We calculated the density and volume per atom of 7 crystals with the half-Heusler structure. The method was PBEsol, and the program was the unnamed code. The results are in the table. No calculation was needed for the mean atomic mass. The formula fixed it.

```
crystal  density (g/cm³)  volume per atom (Å³)  mean atomic mass (u)
YPtSn              9.450                 23.59                134.23
CaCuBi             7.298                 23.71                104.20
AlGaPt             9.434                 17.12                 97.26
TiPdGe             7.399                 16.98                 75.64
MgNiSb             6.266                 18.09                 68.25
NiSnC              7.548                 13.89                 63.14
TiCoAs             7.108                 14.15                 60.57
```

The volume per atom was largest for CaCuBi (23.71 Å³) and smallest for NiSnC (13.89 Å³). Mean atomic mass and volume per atom tended to rise together. A higher mean atomic mass usually came with a larger volume per atom. YPtSn went against this. Its mean atomic mass was higher than that of CaCuBi (134.23 u against 104.20 u). Yet its volume per atom was smaller: 23.59 Å³ against 23.71 Å³.